Density of states near the Fermi level and Fermi velocity of crystals that contain vanadium

Here you find calculated density of states near the Fermi level and Fermi velocity for 14 crystals that contain vanadium. The method is PW91, and the program is SIESTA 5.4.2. Before these calculations, the structures were relaxed with a different method, PBEsol. The column with mean atomic mass is not a result of the calculations. It follows directly from the formula.

<table>
<tr><th>crystal</th><th>DOS within 0.2 eV of the Fermi level (states/eV per atom)</th><th>mean Fermi velocity (×10⁵ m/s)</th><th>mean atomic mass (u)</th></tr>
<tr><td>VRuSi (half-Heusler)</td><td>1.492</td><td>2.3</td><td>60.0</td></tr>
<tr><td>HfV (WC type)</td><td>1.322</td><td>2.4</td><td>114.7</td></tr>
<tr><td>VNiSi (half-Heusler)</td><td>1.275</td><td>1.4</td><td>45.9</td></tr>
<tr><td>TiVSi (half-Heusler)</td><td>0.983</td><td>3.5</td><td>42.3</td></tr>
<tr><td>VFeC (P3m1)</td><td>0.907</td><td>2.3</td><td>39.6</td></tr>
<tr><td>VNi2 (Immm)</td><td>0.844</td><td>3.5</td><td>56.1</td></tr>
<tr><td>VPtSi (half-Heusler)</td><td>0.761</td><td>1.7</td><td>91.4</td></tr>
<tr><td>VMoC2 (P-3m1)</td><td>0.732</td><td>3.1</td><td>42.7</td></tr>
<tr><td>VMnC2 (Amm2)</td><td>0.649</td><td>3.0</td><td>32.5</td></tr>
<tr><td>VP (NiAs type)</td><td>0.613</td><td>2.5</td><td>41.0</td></tr>
<tr><td>NbVPC (R3m)</td><td>0.577</td><td>3.5</td><td>46.7</td></tr>
<tr><td>NbVCS (R3m)</td><td>0.532</td><td>3.5</td><td>47.0</td></tr>
<tr><td>NbVBC (R3m)</td><td>0.473</td><td>3.7</td><td>41.7</td></tr>
<tr><td>NbVCN (R3m)</td><td>0.421</td><td>4.7</td><td>42.5</td></tr>
</table>

Crystals with a higher Fermi velocity tend to have a lower density of states near the Fermi level. Take TiVSi and VP. The Fermi velocity of TiVSi is higher (3.5 ×10⁵ m/s vs. 2.5 ×10⁵ m/s), but its density of states near the Fermi level is higher (0.983 states/eV per atom vs. 0.613 states/eV per atom). This goes against the trend. Split the table into two groups. The 4 crystals that contain niobium have a mean Fermi velocity of 3.9 ×10⁵ m/s. The rest have a mean of 2.6 ×10⁵ m/s. Of all crystals in the table, NbVCN has the highest Fermi velocity (4.7 ×10⁵ m/s). VNiSi has the lowest Fermi velocity (1.4 ×10⁵ m/s). Whether all of these crystals can be made is not clear from these calculations. Some of them exist only on paper.